### Ionisation energy, minimum direct gap and electron affinity for a set of films with (11-20) faces that contain arsenic

This entry collects 15 films with (11-20) faces that contain arsenic. For each one, the ionisation energy, minimum direct gap and electron affinity were calculated with PBEsol, and the runs were done in SIESTA. The crystal structures were relaxed beforehand with PBE, a different method from the one used for the values here.

| crystal | crystal structure | film | ionisation energy (eV) | minimum direct gap (eV) | electron affinity (eV) |
|---|---|---|---|---|---|
| AlGaAsN(11-20) | P3m1 | 3.6 Å | 5.4 | 2.24 | 3.2 |
| Al5As4P(11-20) | R3m | 4.0 Å | 5.6 | 2.13 | 3.6 |
| Ga3SbAsP(11-20) | P3m1 | 4.1 Å | 5.1 | 1.73 | 3.6 |
| GaAlAs2(11-20) | P3m1 | 4.0 Å | 5.6 | 1.97 | 3.6 |
| GaInAsN(11-20) | P3m1 | 3.7 Å | 5.1 | 1.38 | 3.7 |
| GaInAsP(11-20) | R3m | 8.3 Å | 5.1 | 1.32 | 3.8 |
| Ga5SbAs4(11-20) | R3m | 8.3 Å | 4.8 | 1.11 | 3.8 |
| Al2In3As4P(11-20) | R3m | 8.4 Å | 5.1 | 1.28 | 3.8 |
| Ga5Sb3As2(11-20) | R3m | 8.5 Å | 4.7 | 0.97 | 3.9 |
| AlGa2As3(11-20) | P3m1 | 8.1 Å | 5.1 | 1.41 | 4.0 |
| GaInSbAs(11-20) | P3m1 | 6.6 Å | 5.0 | 1.14 | 4.2 |
| Ga3AlAs4(11-20) | P3m1 | 6.1 Å | 5.3 | 0.93 | 4.4 |
| AlIn2Sb2As(11-20) | P3m1 | 6.7 Å | 4.8 | 0.50 | 4.5 |
| BeGeAs2(11-20) | R3m | 7.7 Å | 5.0 | 0.67 | 4.7 |
| Al3Ga2As5(11-20) | R3m | 6.1 Å | 5.2 | 0.41 | 4.9 |

The largest minimum direct gap in the table belongs to AlGaAsN(11-20), at 2.24 eV. At the other end, Al3Ga2As5(11-20) has the smallest minimum direct gap, at 0.41 eV. Looking down the table, you will see that a smaller minimum direct gap mostly comes with a larger electron affinity, although not in every case. Compare AlGa2As3(11-20) with Ga5SbAs4(11-20). The electron affinity is 4.0 eV for AlGa2As3(11-20) and 3.8 eV for Ga5SbAs4(11-20), so AlGa2As3(11-20) has the larger electron affinity. Even so, its minimum direct gap is larger: 1.41 eV against 1.11 eV.